Maximum atomic spin moment and gap between filled and empty levels in point defects in crystals that contain fluorine

What follows is a table of maximum atomic spin moment and gap between filled and empty levels for 13 point defects in crystals that contain fluorine, all of it calculated with PBEsol in VASP 6.6.1.

```
crystal    crystal structure                                                               defect  max. spin moment of an atom (μB)  gap between filled and empty levels (eV)
Na2CuF4               P2_1/c                                     O interstitial, cell of 29 atoms                               0.8                                      0.00
MnF2                P4_2/mnm                                           Cu-doped, cell of 24 atoms                               4.5                                      0.00
CaPdF6                   R-3                                           Sc-doped, cell of 32 atoms                               0.2                                      0.00
BaBrF                 P4/nmm                                          F vacancy, cell of 23 atoms                               0.0                                      0.49
NaF                rock salt                                           Pb-doped, cell of 32 atoms                               0.2                                      0.00
RbKAl2F8                Cmmm                                     F interstitial, cell of 25 atoms                               0.5                                      0.96
Na4LiF5                 R-3m                           Na vacancy (site 1 of 2), cell of 29 atoms                               0.1                                      0.00
BaClF                 P4/nmm                                         Ba vacancy, cell of 23 atoms                               0.2                                      0.00
NaAsF6                   R-3                                           Mo-doped, cell of 32 atoms                               0.8                                      0.00
BaF2                fluorite                                    Li interstitial, cell of 25 atoms                               0.1                                      0.33
Na4CuPdF8                P-1                            F vacancy (site 3 of 4), cell of 27 atoms                               0.8                                      0.00
Cs2MnF6                Fm-3m                                         Mn vacancy, cell of 35 atoms                               2.7                                      0.42
NiF2                  rutile  Se-doped, −0.8% biaxial strain in the (001) plane, cell of 24 atoms                               1.6                                      0.04
```

I looked for a link between the maximum atomic spin moment and the gap between filled and empty levels in these crystals and did not find a clear one. Cu-doped MnF2 has the largest maximum atomic spin moment here (4.5 μB), while the F vacancy in BaBrF sits at the other end with 0.0 μB.